For 8 crystals with the rock-salt structure, density and lattice parameter a were calculated with HF in VASP and are tabulated below. Unlike the other columns, the mean atomic mass follows from the formula alone.

```
crystal  mean atomic mass (u)  density (g/cm³)  a (Å)
CaO                      28.0             3.24   4.86
InPd                    110.6             8.69   5.53
CdS                      72.2             5.45   5.60
BaS                      84.7             3.86   6.63
PbS                     119.6             6.79   6.16
CdSe                     95.7             6.39   5.84
CdO                      64.2             7.97   4.75
MnO                      35.5             5.10   4.52
```

A higher mean atomic mass mostly goes with a larger lattice parameter a. Compared with BaS, InPd has a higher mean atomic mass (110.6 u, 84.7 u) and still a smaller lattice parameter a (5.53 Å, 6.63 Å).